# Computed mean nearest-neighbour distance and surface energy for films with (010) faces that contain nitrogen

The table below lists the mean nearest-neighbour distance and surface energy of 17 films with (010) faces that contain nitrogen, calculated with PET-MAD-S 1.6 in UPET 0.3.1.

| crystal | crystal structure | film | mean nearest-neighbour distance (Å) | surface energy (J/m²) |
|---|---|---|---|---|
| BaN2(010) | C2/c | 6.5 Å | 1.702 | 0.653 |
| AlGa3PN3(010) | Cm | 8.3 Å | 1.944 | 0.915 |
| Ca2WN2(010) | C2/m | 10.3 Å | 2.105 | 0.953 |
| YSc2In2N5(010) | Imm2 | 9.2 Å | 2.260 | 1.097 |
| Y2Sc2InN5(010) | Immm | 4.7 Å | 2.220 | 1.099 |
| HfTi2CN2(010) | Imm2 | 6.5 Å | 2.115 | 1.683 |
| Sc2GaInN4(010) | P2_1/m | 7.9 Å | 2.049 | 2.367 |
| ZrTaN2(010) | C2/m | 6.1 Å | 2.110 | 2.543 |
| ScInN2(010) | C2/m | 4.8 Å | 2.184 | 2.563 |
| ZrTiNb2N4(010) | C2/m | 6.3 Å | 2.065 | 2.641 |
| ZrTiW2N2(010) | Amm2 | 3.5 Å | 2.036 | 2.663 |
| Nb3CN2(010) | Amm2 | 9.1 Å | 2.049 | 3.010 |
| HfTiN2(010) | C2/m | 7.7 Å | 2.079 | 3.014 |
| Ta3CN2(010) | Amm2 | 13.7 Å | 2.064 | 3.073 |
| Mg2TaN3(010) | C2/m | 13.9 Å | 2.074 | 3.331 |
| Ta2Nb3N5(010) | Amm2 | 22.2 Å | 2.189 | 3.459 |
| AlBN2(010) | Pmn2_1 | 15.1 Å | 1.634 | 6.055 |

Values of the mean nearest-neighbour distance extend from 2.260 Å in the case of YSc2In2N5(010) to 1.634 Å in the case of AlBN2(010). The mean nearest-neighbour distance and the surface energy of these crystals show no evident connection.